### Crystals of space group P-3m1 and their calculated formation energy and elastic constant C44

For 7 crystals of space group P-3m1, the formation energy and elastic constant C44 were calculated with WC, using SIESTA. The results are given in the table below.

```
crystal    formation energy (eV/atom)  C44 (GPa)
HgPb2Te3                      -0.2902       14.1
GeSn                           0.1192       21.2
KTiS2                         -1.5729       38.8
Cd2PbSe2S                     -0.5703       40.1
Pb3Te2S                       -0.4658       47.7
Mg3SeO2                       -2.0235       71.0
Mg3SO2                        -2.2023       83.5
```

On the whole, a higher formation energy goes together with a lower elastic constant C44 in this table. One exception concerns Pb3Te2S and KTiS2. The formation energy is higher for Pb3Te2S (-0.4658 eV/atom) than for KTiS2 (-1.5729 eV/atom), while the elastic constant C44 of Pb3Te2S, at 47.7 GPa, is higher than that of KTiS2, at 38.8 GPa. Among these crystals, the elastic constant C44 of Mg3SO2 is the highest, at 83.5 GPa. That of HgPb2Te3 is the lowest, at 14.1 GPa.